You'll find 10 crystals of space group Fmm2 that contain tin listed below together with their band gap, lattice parameter b and lattice parameter a, each calculated with PBE using the unnamed code.

```
crystal       band gap (eV)  b (Å)    a (Å)
Co2Ni2Si7Sn           0.000   7.80   7.7947
Si4Ge3Sn              0.294   8.09   8.0600
Si3Ge4Sn              0.000   8.15   8.1341
Si4GeSn3              0.000   8.43   8.3119
SiGe4Sn3              0.000   8.57   8.5688
CuAg11Sn4             0.000  12.00   9.6831
Rb2SnBr3Cl3           1.683  10.76  10.7042
Cs2SnI3Cl3            0.847  11.53  11.3699
Cs2SnI3Br2Cl          0.669  11.71  11.5396
Cs2SnI3Br3            0.579  11.71  11.6085
```

If you compare two crystals, the one with the larger lattice parameter b usually has the larger lattice parameter a as well. There are exceptions, such as CuAg11Sn4 compared with Cs2SnI3Cl3. The lattice parameter b is larger for CuAg11Sn4, at 12.00 Å rather than 11.53 Å, and yet the lattice parameter a is smaller, at 9.6831 Å rather than 11.3699 Å. Of all the crystals here, Cs2SnI3Br3 has the largest lattice parameter a (11.6085 Å) and Co2Ni2Si7Sn the smallest (7.7947 Å). If you take the 5 crystals that contain silicon, their mean lattice parameter a comes to 8.1739 Å, against 10.9811 Å for the remainder. With PBE, calculated band gaps usually fall short of the measured ones.